**Minimum direct gap and energy above the bulk of sheets that contain hafnium**

The table below lists the minimum direct gap and energy above the bulk of 12 sheets that contain hafnium, all calculated with LDA in SIESTA.

```
crystal             form  minimum direct gap (eV)  energy above the bulk (J/m²)
HfBrN           3 layers                    2.310                          0.15
HfPtTe2Se2  single layer                    0.661                          0.38
HfSe2           3 layers                    1.279                          0.31
HfSnO3          2 layers                    3.196                          0.27
HfIN            2 layers                    2.064                          0.16
HfPtSe3S        2 layers                    0.526                          0.35
ZrHfSe4     single layer                    0.354                          0.32
Zr2HfSe6    single layer                    1.138                          0.27
Hf2BrN2Cl   single layer                    2.385                          0.21
HfS3            2 layers                    0.850                          0.30
ZrHfS4          4 layers                    0.747                          0.26
HfTiAs2Br2      2 layers                    0.612                          0.35
```

Crystals with a larger minimum direct gap tend to have a lower energy above the bulk. Compared with ZrHfSe4, HfPtTe2Se2 has a larger minimum direct gap (0.661 eV vs. 0.354 eV) and still a higher energy above the bulk (0.38 J/m² vs. 0.32 J/m²), contrary to the trend. With 0.38 J/m², HfPtTe2Se2 shows the highest energy above the bulk in the table, while the lowest energy above the bulk, 0.15 J/m², belongs to HfBrN. On average, crystals that contain nitrogen (3 of them) show an energy above the bulk of 0.17 J/m², and the others one of 0.31 J/m².